Crystals of four elements: calculated maximum zone-centre phonon frequency without LO shift and formation energy

The table contains 10 crystals of four elements. For each crystal it shows the maximum zone-centre phonon frequency without LO shift and formation energy, calculated with MACE-MPA-0 in MACE. Calculations of this kind do not show whether all of these crystals can be made. Some of them exist only on paper.

```
crystal     structure  max. phonon at Γ, no LO shift (cm⁻¹)  formation energy (eV/atom)
HfAl2SnO6      P4/mmm                                 858.9                       -2.60
Zr2HfGeSe8       Pmm2                                 259.7                       -0.93
KTaBi2O6         P4mm                                 637.5                       -1.97
TiNbPC         P4/mmm                                 390.7                       -0.55
MnFePdPt         Pmmm                                 224.2                       -0.21
Lu8Te3SO8      P4/mmm                                 501.5                       -3.09
La2YAl3O9      P4/mmm                                 759.2                       -3.42
KScZr2O6         Pmm2                                 733.6                       -3.14
Li2PtOsO6         R-3                                 653.2                       -1.30
YGaIn2Te6       P-6m2                                 241.3                       -0.36
```

The formation energy is highest for MnFePdPt, at -0.21 eV/atom, and lowest for La2YAl3O9, at -3.42 eV/atom. In general, the formation energy is lower where the maximum zone-centre phonon frequency without LO shift is higher, although there are exceptions. The tendency does not hold for HfAl2SnO6 and KScZr2O6. For HfAl2SnO6, the maximum zone-centre phonon frequency without LO shift is 858.9 cm⁻¹ and the formation energy is -2.60 eV/atom. For KScZr2O6, they are 733.6 cm⁻¹ and -3.14 eV/atom. So HfAl2SnO6 has the higher maximum zone-centre phonon frequency without LO shift but the higher formation energy. The mean formation energy is -2.59 eV/atom for the 6 crystals that contain oxygen and -0.51 eV/atom for the crystals that do not.